### Computed extinction coefficient at 193 nm and formation energy of crystals of three elements

Here are 10 crystals of three elements with their extinction coefficient at 193 nm and formation energy. None of these numbers were measured. They come from PBEsol calculations run in VASP 6.6.1. The mean atomic mass is bookkeeping. It follows from the formula of each crystal.

| crystal | structure | extinction coefficient at 193 nm | mean atomic mass (u) | formation energy (eV/atom) |
|---|---|---|---|---|
| Cu4AuSn | C2 | 1.885 | 95 | −0.0262 |
| V2Ni5Pd5 | Pmmm | 2.005 | 77 | −0.1599 |
| Nb2Ni5Pd5 | Pmmm | 2.073 | 84 | −0.2448 |
| Ta2Ni5Pd5 | Pmmm | 2.123 | 99 | −0.2854 |
| FeRuSi4 | P4/mmm | 2.975 | 45 | −0.4576 |
| CaWS4 | I4_1/a | 1.552 | 59 | −0.8845 |
| ScCuS2 | I-42d | 1.462 | 43 | −1.1681 |
| ZrMo2O8 | C2/m | 1.329 | 37 | −2.4273 |
| BaMoO3 | cubic perovskite | 0.664 | 56 | −2.5595 |
| LaLuO3 | Pnma | 1.007 | 72 | −3.5804 |

The extinction coefficient at 193 nm ranges from 0.664 for BaMoO3 up to 2.975 for FeRuSi4. There is a clear trend. A higher formation energy tends to come with a higher extinction coefficient at 193 nm. A few crystals may break it. The tendency does not hold for Cu4AuSn and FeRuSi4. With −0.0262 eV/atom against −0.4576 eV/atom, Cu4AuSn has the higher formation energy, but with 1.885 against 2.975, its extinction coefficient at 193 nm is lower. V2Ni5Pd5 and Ta2Ni5Pd5 also go against the trend. V2Ni5Pd5 has the higher formation energy, −0.1599 eV/atom against −0.2854 eV/atom. Yet its extinction coefficient at 193 nm is lower, at 2.005 against 2.123. 3 crystals in the table contain oxygen. Their mean extinction coefficient at 193 nm is 1.000. For the rest, it is 2.011.